Density and formation energy of crystals that contain gallium

For 8 crystals that contain gallium, the density and formation energy were calculated at the PBE level using the unnamed code. The results are collected in the following table. Note on the columns: the mean atomic mass is obtained from the formula, not from the calculations.

```
crystal      structure  mean atomic mass (u)  density (g/cm³)  formation energy (eV/atom)
AlGaIn2P4           Cm                 56.28             3.98                      -0.374
Sc5Ga3O12           R3                 31.30             4.64                      -2.837
Sc3GaN4         P4/mmm                 32.58             4.86                      -1.378
GaFeSbAsO6          R3                 41.82             5.15                      -1.288
GaB3As4            R3m                 50.23             5.18                       0.059
Ga3PN2          Cmc2_1                 44.69             5.19                      -0.319
Ga3InSb2As2       P3m1                 89.67             5.25                      -0.160
YGaIn2As4         Pmm2                 85.99             6.15                      -0.310
```

The formation energy and the mean atomic mass tend to rise together: where the formation energy is higher, the mean atomic mass is usually higher too. The trend does not hold for every pair. GaB3As4 has the higher formation energy (0.059 eV/atom against -0.310 eV/atom), yet its mean atomic mass is lower than that of YGaIn2As4 (50.23 u against 85.99 u). The formation energy ranges from -2.837 eV/atom for Sc5Ga3O12 to 0.059 eV/atom for GaB3As4. Whether every crystal in the list can be made is not decided by such calculations. Some of them are purely hypothetical.